Calculations with PET-OMAD-S in UPET yielded the mean nearest-neighbour distance and surface energy of 8 films with (001) faces that contain cobalt, which are listed below.

| crystal | crystal structure | film | mean nearest-neighbour distance (Å) | surface energy (J/m²) |
|---|---|---|---|---|
| AlCo(001) | P2_13 | 13.6 Å | 2.359 | 2.295 |
| CoGe(001) | P2_13 | 11.6 Å | 2.339 | 1.487 |
| CoWP(001) | Pnma | 10.1 Å | 2.241 | 2.606 |
| CoNiSi2(001) | P2_1 | 4.4 Å | 2.276 | 1.504 |
| NbCoO4(001) | C2/m | 12.2 Å | 1.839 | 1.108 |
| GaCo2As(001) | P2_1 | 9.4 Å | 2.319 | 1.330 |
| CoIrSi2(001) | P2_1 | 9.2 Å | 2.332 | 1.660 |
| CoSi(001) | P2_13 | 8.9 Å | 2.274 | 2.183 |

The mean nearest-neighbour distance and the surface energy appear to be unrelated in this table. Although AlCo(001) and CoGe(001) have nearly the same mean nearest-neighbour distance (2.359 Å and 2.339 Å), their surface energy differs markedly (2.295 J/m² and 1.487 J/m²).